Calculated mean nearest-neighbour distance and lattice parameter c for crystals of space group P-31m

This table covers 13 crystals of space group P-31m. It gives their mean nearest-neighbour distance and lattice parameter c, calculated with SevenNet-0. The program was SevenNet 0.13.0.

```
crystal,mean nearest-neighbour distance (Å),c (Å)
Li2SnF6,2.0216,4.62
MnAs2O6,1.9077,4.79
ThZr2O6,2.1519,4.97
Hg2SnF6,2.3453,5.21
SrBi2O6,2.1999,5.43
Nb6AsC5,2.2719,5.49
Ti2NbMn3P6,2.4145,5.93
Zr10SiSb6As,2.8400,5.93
TiNb2Mn3P6,2.4150,6.01
Cu5Pb2O6,1.9757,6.08
Li6TaNb2O6,1.9350,6.24
Au5Pb2O6,2.1512,6.51
Ag5Pb2O6,2.1968,6.53
```

The lattice parameter c does not predict the mean nearest-neighbour distance here. No clear tendency is visible. Of the crystals listed, 3 contain lead. Mean lattice parameter c: 6.37 Å. Mean for the remainder: 5.46 Å. The lattice parameter c is not monotonic in Cu5Pb2O6 6.08 Å, Ag5Pb2O6 6.53 Å, Au5Pb2O6 6.51 Å, although only one element changes down the group.